## Formation energy, density and volume per atom computed for crystals that contain nitrogen

The formation energy, density and volume per atom given below for 15 crystals that contain nitrogen come from calculations with SevenNet-l3i5 in SevenNet. The mean atomic mass listed in the table is taken from the formula rather than from the calculations. Some of these crystals exist only on paper, and calculations like these do not show which of them can be made.

```json
[
  {"crystal": "Si3Ge2CN8 (Pm)", "formation energy (eV/atom)": -0.388, "density (g/cm³)": 3.97, "volume per atom (Å³)": 10.57, "mean atomic mass (u)": 25},
  {"crystal": "YSc4Al2InN8 (Pm)", "formation energy (eV/atom)": -1.355, "density (g/cm³)": 4.97, "volume per atom (Å³)": 11.48, "mean atomic mass (u)": 34},
  {"crystal": "RuMoN2 (P3m1)", "formation energy (eV/atom)": 0.084, "density (g/cm³)": 8.86, "volume per atom (Å³)": 10.54, "mean atomic mass (u)": 56},
  {"crystal": "AlB2N3 (Cmc2_1)", "formation energy (eV/atom)": -1.036, "density (g/cm³)": 3.44, "volume per atom (Å³)": 7.28, "mean atomic mass (u)": 15},
  {"crystal": "BaTeCNCl (P2_1/m)", "formation energy (eV/atom)": -0.963, "density (g/cm³)": 3.82, "volume per atom (Å³)": 28.41, "mean atomic mass (u)": 65},
  {"crystal": "Ga2InN3 (Cmc2_1)", "formation energy (eV/atom)": -0.305, "density (g/cm³)": 6.29, "volume per atom (Å³)": 13.03, "mean atomic mass (u)": 49},
  {"crystal": "Al2Ga3InN6 (P31m)", "formation energy (eV/atom)": -0.720, "density (g/cm³)": 5.36, "volume per atom (Å³)": 11.94, "mean atomic mass (u)": 38},
  {"crystal": "NbWCN (P3m1)", "formation energy (eV/atom)": -0.313, "density (g/cm³)": 11.54, "volume per atom (Å³)": 10.89, "mean atomic mass (u)": 76},
  {"crystal": "Ga3SbN2 (P6_3mc)", "formation energy (eV/atom)": -0.091, "density (g/cm³)": 6.15, "volume per atom (Å³)": 16.17, "mean atomic mass (u)": 60},
  {"crystal": "Lu3InN (Pm-3m)", "formation energy (eV/atom)": -1.043, "density (g/cm³)": 10.55, "volume per atom (Å³)": 20.58, "mean atomic mass (u)": 131},
  {"crystal": "ScGa2BN4 (Pm)", "formation energy (eV/atom)": -0.688, "density (g/cm³)": 4.77, "volume per atom (Å³)": 10.93, "mean atomic mass (u)": 31},
  {"crystal": "Li16Nb2N8O (R-3)", "formation energy (eV/atom)": -0.904, "density (g/cm³)": 2.65, "volume per atom (Å³)": 9.85, "mean atomic mass (u)": 16},
  {"crystal": "HfMo2CN2 (I4/mmm)", "formation energy (eV/atom)": -0.536, "density (g/cm³)": 10.25, "volume per atom (Å³)": 11.08, "mean atomic mass (u)": 68},
  {"crystal": "Sc3InN4 (C2/c)", "formation energy (eV/atom)": -1.381, "density (g/cm³)": 5.32, "volume per atom (Å³)": 11.92, "mean atomic mass (u)": 38},
  {"crystal": "ZrHf3N2 (Amm2)", "formation energy (eV/atom)": -1.273, "density (g/cm³)": 11.50, "volume per atom (Å³)": 15.76, "mean atomic mass (u)": 109}
]
```

Within this table, the formation energy and the density show no clear relation to each other. Averaged over the 3 crystals that contain scandium, the formation energy is -1.141 eV/atom, whereas the remaining crystals average -0.624 eV/atom.